### Minimum optical phonon frequency and minimum direct gap across crystals that contain oxygen

The table lists minimum optical phonon frequency and minimum direct gap for 18 crystals that contain oxygen. We compute every value with PBE, running the unnamed code.

\begin{tabular}{lrrr}
\hline
crystal & structure & min. optical phonon at Γ (cm⁻¹) & minimum direct gap (eV) \\
\hline
W3MoO12 & P4 & -225.9 & 0.5 \\
InCu7O4 & C2/m & 35.4 & 0.7 \\
V2In4O7 & P-3m1 & -26.2 & 0.8 \\
Zr2GeO6 & Immm & -294.9 & 1.0 \\
Sr2ZrPbO6 & P4/mmm & -89.9 & 1.1 \\
YTlO3 & R32 & 92.8 & 1.3 \\
SrTi2SnO6 & I-42m & -178.0 & 1.4 \\
TaInGe2O6 & P4/mmm & -287.0 & 1.6 \\
LiInO2 & P6\_3/mmc & -94.1 & 1.9 \\
CdSeO4 & Cmcm & 54.8 & 2.0 \\
NaYZr2O6 & Fm-3m & -300.0 & 2.5 \\
AlGa3O6 & Cm & 111.6 & 2.6 \\
YAl2BiO6 & I-42m & -155.9 & 2.7 \\
ScInO3 & R32 & 147.2 & 3.0 \\
SrZrO3 & I4/mcm & -87.9 & 3.7 \\
LiScO2 & P6\_3/mmc & -108.8 & 3.8 \\
LuYAl2O6 & I-42m & -191.5 & 3.9 \\
CsLiMoO4 & F-43m & -65.4 & 4.6 \\
\hline
\end{tabular}

We find no clear link between minimum direct gap and minimum optical phonon frequency across this table. If we split the table, the 4 crystals that contain zirconium average -193.2 cm⁻¹ in minimum optical phonon frequency, while the rest average -63.6 cm⁻¹.

Check the signs in the phonon table. A negative entry means the frequency is imaginary, and with an imaginary frequency the structure cannot stay stable in this form. A calculation like this does not settle whether all these crystals can be made. Some of them exist only on paper.